# Elastic constant C12 and band gap of crystals that contain magnesium

Here are calculated values for 14 crystals that contain magnesium, covering elastic constant C12 and band gap, obtained with r2SCAN+rVV10 using the unnamed code.

```
crystal             C12 (GPa)  band gap (eV)
MgCoO3 (R-3)           159.73            0.0
MgHf2ZnO6 (R3)         157.78            5.1
MgGeO3 (R-3)           147.68            4.9
MgZnSn2O6 (R3)         146.71            2.7
MgTiO3 (R3c)           133.48            3.9
Mg3ZnO4 (R-3m)          95.72            4.1
MgSiP2 (I-42d)          55.42            1.5
Mg3SnO (Pm-3m)          48.61            0.0
MgSiAs2 (I-42d)         47.05            1.4
Mg3Sc (Cu3Au type)      45.94            0.0
LuMg3 (Cu3Au type)      44.01            0.0
Mg3Cd (Cu3Au type)      38.42            0.0
Mg3Al (Cu3Au type)      33.85            0.0
BaMg4Si3 (P4/mmm)       23.62            0.0
```

Looking at the elastic constant C12, the extremes are MgCoO3 at 159.73 GPa and BaMg4Si3 at 23.62 GPa. There is a general tendency for the band gap to be larger where the elastic constant C12 is higher, with some exceptions. This does not hold for MgCoO3 and Mg3ZnO4: the elastic constant C12 of MgCoO3 is higher (159.73 GPa compared with 95.72 GPa), but its band gap is smaller, 0.0 eV against 4.1 eV. For MgCoO3 and MgHf2ZnO6 the elastic constant C12 is practically the same (159.73 GPa and 157.78 GPa), whereas the band gap comes out at 0.0 eV and 5.1 eV respectively. Averaged over the 7 entries that contain oxygen, the elastic constant C12 is 127.10 GPa, while the remaining crystals average 41.19 GPa.